For 7 crystals of space group Pm-3n, we calculated the lattice parameter a and formation energy. The calculations used PW91 and were carried out in VASP. No calculation was needed for the mean atomic mass. The chemical formula fixes it.

```
crystal	a (Å)	mean atomic mass (u)	formation energy (eV/atom)
V3Co	4.65	53	-0.21
V3Au	4.87	87	-0.05
Nb3In	5.33	98	0.02
V3Si	4.70	45	-0.45
Nb3Ir	5.19	118	-0.41
Nb3Al	5.20	76	-0.19
V3Sb	4.94	69	-0.20
```

The lattice parameter a spans a range from 4.65 Å for V3Co to 5.33 Å for Nb3In. Look down the table, and a pattern appears. A larger lattice parameter a generally goes with a higher mean atomic mass. Compare Nb3In with Nb3Ir. The lattice parameter a is 5.33 Å for Nb3In and 5.19 Å for Nb3Ir. The mean atomic mass is 98 u for Nb3In and 118 u for Nb3Ir. So Nb3In has the larger lattice parameter a but the lower mean atomic mass.